Germanium-doped crystals: maximum atomic spin moment, distance to the site's neighbours and change in volume per atom

This table holds 7 germanium-doped crystals. The maximum atomic spin moment, distance to the site's neighbours and change in volume per atom shown for each were calculated with PBEsol in VASP.

| crystal | crystal structure | defect | max. spin moment of an atom (μB) | mean distance to neighbours (Å) | change in volume (%) |
|---|---|---|---|---|---|
| BaLi2MgP2O8 | P-3 | Ge-doped, cell of 42 atoms | 0.36 | 1.758 | 1.90 |
| LaB2ClO4 | P-1 | Ge-doped, cell of 32 atoms | 0.32 | 1.814 | 3.28 |
| AlInB4N6 | Cm | Ge-doped, cell of 36 atoms | 0.05 | 1.853 | 3.90 |
| LiAlO2 | R-3m | Ge-doped, +1% biaxial strain in the (0001) plane, cell of 52 atoms | 0.34 | 2.056 | 0.59 |
| ScAl3O6 | R3 | Ge-doped, cell of 40 atoms | 0.33 | 2.113 | −0.05 |
| Si3N4 | P31c | Ge-doped, cell of 28 atoms | 0.32 | 2.245 | 3.89 |
| Ti3AlCo4 | Im-3m | Ge-doped, cell of 32 atoms | 0.56 | 2.503 | 0.08 |

The change in volume per atom ranges from −0.05 % for Ge-doped ScAl3O6 up to 3.90 % for Ge-doped AlInB4N6. As a rule, where the change in volume per atom is larger, the maximum atomic spin moment is smaller.

There are exceptions, such as Ge-doped BaLi2MgP2O8 and Ge-doped ScAl3O6: Ge-doped BaLi2MgP2O8 has the larger change in volume per atom (1.90 % against −0.05 %), yet its maximum atomic spin moment is larger (0.36 μB against 0.33 μB). The change in volume per atom of Ge-doped AlInB4N6 (3.90 %) is close to that of Ge-doped Si3N4 (3.89 %). Their maximum atomic spin moments, 0.05 μB and 0.32 μB, differ clearly. Averaged over the 4 crystals that contain aluminium, the change in volume per atom is 1.13 %, against 3.02 % for the rest.